Computed Fermi velocity and mean nearest-neighbour distance of selected crystals of space group Cmmm

In the table, calculated values of the Fermi velocity and mean nearest-neighbour distance are given for 7 crystals of space group Cmmm. The calculations were performed with the unnamed plane-wave code at the HSE06 level.

```
crystal  mean Fermi velocity (×10⁵ m/s)  mean nearest-neighbour distance (Å)
NbMo                              8.373                                 2.74
TaNb                              6.135                                 2.85
VW                                6.056                                 2.60
ZrHf2N                            5.145                                 2.23
Hf2NbN                            4.807                                 2.19
TiW                               4.795                                 2.74
HfMo2N                            4.485                                 2.14
```

The largest mean nearest-neighbour distance in the table is found for TaNb (2.85 Å), and the smallest for HfMo2N (2.14 Å). A tendency is observed for the Fermi velocity to be higher where the mean nearest-neighbour distance is larger. TiW goes against this: its mean nearest-neighbour distance is larger than that of ZrHf2N (2.74 Å against 2.23 Å), yet its Fermi velocity is lower (4.795 ×10⁵ m/s against 5.145 ×10⁵ m/s).